Crystals that contain silicon, calculated minimum optical phonon frequency and volume per atom

Calculations with SevenNet-l3i5+D3(BJ) in SevenNet gave the minimum optical phonon frequency and volume per atom shown here. The set covers 10 crystals that contain silicon. The mean atomic mass is not a calculated result. It follows from the formula.

| crystal | structure | min. optical phonon at Γ (cm⁻¹) | mean atomic mass (u) | volume per atom (Å³) |
|---|---|---|---|---|
| SiH22C16Br6N2F2 | P-1 | 17.9 | 16 | 11.52 |
| Si5PbN8 | R-3m | 123.2 | 33 | 9.44 |
| In2SiGeO7 | Cm | 97.9 | 40 | 12.67 |
| Sr3TaIn3Si2O14 | P321 | -66.0 | 46 | 14.62 |
| Cd4SiSnO8 | P2/m | -139.2 | 52 | 12.06 |
| Hf2SiSnO8 | I-4m2 | 69.8 | 53 | 12.02 |
| HfSiC2 | R3m | 21.5 | 58 | 13.05 |
| SiPbP2 | P3m1 | 37.2 | 74 | 24.71 |
| NbRhSi | half-Heusler | 222.9 | 75 | 16.61 |
| Rb2PtSi2 | P-3m1 | -120.4 | 84 | 39.16 |

The minimum optical phonon frequency is highest for NbRhSi and lowest for Cd4SiSnO8. The two values are 222.9 cm⁻¹ and -139.2 cm⁻¹. No clear trend links the volume per atom to the minimum optical phonon frequency here. Negative entries in the table are imaginary frequencies. Such a mode shows that the structure is not stable as given.